Results for crystals of four elements, bulk modulus, volume per atom and Young's modulus

Below, the bulk modulus, volume per atom and Young's modulus of 15 crystals of four elements are shown. These values were obtained from PET-OMAD-S calculations in UPET.

\begin{tabular}{lrrr}
\hline
crystal & bulk modulus (GPa) & volume per atom (Å³) & Young's modulus (GPa) \\
\hline
HfTaWC3 (P3m1) & 298.47 & 11.1 & 422 \\
HfTiVN3 (P3m1) & 260.88 & 9.7 & 357 \\
Ta2ReMoP4 (Pmm2) & 216.81 & 14.6 & 280 \\
Y2AlInN4 (P2/m) & 180.13 & 12.3 & 220 \\
Ta3Nb3GaPt (R-3) & 184.48 & 16.8 & 200 \\
Al3Ga2BN6 (P3m1) & 203.69 & 10.1 & 197 \\
TaNbRu2Sb2 (P-4m2) & 178.36 & 19.1 & 162 \\
PdPtSiGe (Pmn2\_1) & 159.41 & 15.3 & 154 \\
Hf3Si5Ge4C4 (Pm) & 119.93 & 14.6 & 129 \\
Ga2CuPS2 (I-4m2) & 81.35 & 18.9 & 96 \\
In3AsPN (P3m1) & 71.52 & 22.8 & 73 \\
Ca6AsPCl6 (P4/mmm) & 43.37 & 25.8 & 70 \\
Zn3Hg3Se2S4 (P1) & 62.59 & 23.1 & 59 \\
ZnBeCdTe3 (P3m1) & 46.98 & 28.0 & 53 \\
In2Ag2Te3S (C2) & 43.77 & 30.5 & 38 \\
\hline
\end{tabular}

Of all entries, the Young's modulus of HfTaWC3 is highest (422 GPa). That of In2Ag2Te3S is lowest (38 GPa). The Young's modulus and the bulk modulus tend to rise together. A higher Young's modulus is mostly found with a higher bulk modulus.

Against this tendency, the bulk modulus of Y2AlInN4 (180.13 GPa) is lower than that of Al3Ga2BN6 (203.69 GPa), although Y2AlInN4 has a higher Young's modulus (220 GPa against 197 GPa). If only the 3 crystals that contain hafnium are taken, the mean Young's modulus is 303 GPa. For the others, the mean is 134 GPa.